## Data on crystals that contain magnesium: longitudinal speed of sound and transverse speed of sound

Listed here are 10 crystals that contain magnesium with their longitudinal speed of sound and transverse speed of sound. All values were calculated with PET-MAD-S 1.6 in UPET.

| crystal | longitudinal speed of sound (km/s) | transverse speed of sound (km/s) |
|---|---|---|
| MgTiO3 (R-3) | 8.6 | 4.8 |
| NaMgF3 (cubic perovskite) | 7.0 | 4.1 |
| Mg2GeSnP4 (I-4) | 5.6 | 3.0 |
| MgZn2Te2Se (P3m1) | 3.9 | 2.1 |
| MgSnPbSe3 (P3m1) | 3.8 | 2.1 |
| Mg3Zn5Te8 (Pmm2) | 3.7 | 1.9 |
| Mg3CdHgSe5 (Imm2) | 3.8 | 1.9 |
| MgCd5TeSe5 (Cm) | 3.6 | 1.7 |
| MgCd2HgSe4 (I-42m) | 3.5 | 1.7 |
| CaMgZn2Sn2Se8 (C2) | 3.2 | 1.6 |

Where the transverse speed of sound is higher, the longitudinal speed of sound is in most cases higher too. At 4.8 km/s, the transverse speed of sound of MgTiO3 is the highest in the table, while CaMgZn2Sn2Se8 has the lowest, 1.6 km/s.